## Films with (10-10) faces that contain sulfur: surface energy, minimum direct gap and ionisation energy

Using GPAW 26.7.0 with PBEsol, the surface energy, minimum direct gap and ionisation energy were calculated for 16 films with (10-10) faces that contain sulfur. The table shows the results.

```
crystal           crystal structure    film  surface energy (J/m²)  minimum direct gap (eV)  ionisation energy (eV)
Sn3Se2S(10-10)                P-3m1  10.8 Å                  0.385                     0.20                   4.543
Cd3Se2S(10-10)                P-3m1   6.8 Å                  0.590                     0.47                   4.311
Sn3Te2S(10-10)                P-3m1   7.5 Å                  0.365                     0.60                   4.922
Pb3SeS2(10-10)                P-3m1  14.6 Å                  0.450                     0.65                   4.753
Pb6SeS5(10-10)                P-3m1  10.9 Å                  0.458                     0.71                   4.840
PbSnS2(10-10)                  R-3m   4.8 Å                  0.284                     0.88                   4.962
CdPb2SeS2(10-10)              P-3m1  14.2 Å                  0.436                     0.99                   4.837
NaS(10-10)                    P-62m  17.5 Å                  0.483                     1.12                   3.671
HgS(10-10)                   P3_221   8.3 Å                  0.641                     1.24                   5.774
GaInS3(10-10)                   R32   7.4 Å                  0.170                     1.45                   6.279
Al6SeC3S2(10-10)               P31m  10.4 Å                  1.148                     1.54                   4.844
LiGaS2(10-10)                 P-3m1  12.2 Å                  0.523                     1.56                   6.288
CdPbS2(10-10)                  R-3m   4.6 Å                  0.387                     1.64                   5.220
MgS(10-10)                   P6_3mc  10.4 Å                  0.703                     2.54                   6.095
Al2S3(10-10)                   R-3c   3.5 Å                  0.296                     2.89                   6.314
BeS(10-10)                 wurtzite  17.7 Å                  0.685                     3.93                   6.343
```

In most cases, a crystal with a higher ionisation energy also has a larger minimum direct gap. Compare Sn3Te2S(10-10) with NaS(10-10). The ionisation energy of Sn3Te2S(10-10) is higher (4.922 eV against 3.671 eV), while its minimum direct gap is smaller (0.60 eV against 1.12 eV). For the 6 crystals that contain selenium, the ionisation energy averages 4.688 eV. The other crystals average 5.587 eV. The ionisation energy of GaInS3(10-10) (6.279 eV) is close to that of BeS(10-10) (6.343 eV). Their minimum direct gap, however, differs clearly: 1.45 eV for GaInS3(10-10), 3.93 eV for BeS(10-10).